Table of films that contain oxygen with computed surface energy and electron affinity

The table below lists surface energy and electron affinity for 7 films that contain oxygen, all calculated with PBEsol+D3 in SIESTA.

```
crystal        crystal structure    film  surface energy (J/m²)  electron affinity (eV)
LaAuO2(11-20)               R-3m   7.8 Å                   1.10                     1.4
In2O3(0001)                 R-3c   7.2 Å                   1.37                     5.5
In2Ge2O7(110)               C2/m  10.6 Å                   1.14                     5.9
ZnO(110)             zinc blende   4.8 Å                   1.63                     3.9
GeO2(0001)                P3_121   5.6 Å                   1.89                     6.2
Si2N2O(010)               Cmc2_1  11.1 Å                   2.50                     3.6
CdO(11-20)              wurtzite   9.1 Å                   1.20                     5.3
```

For these crystals, the electron affinity does not follow the surface energy in any consistent way. For the electron affinity, the extremes are GeO2(0001) (6.2 eV) and LaAuO2(11-20) (1.4 eV).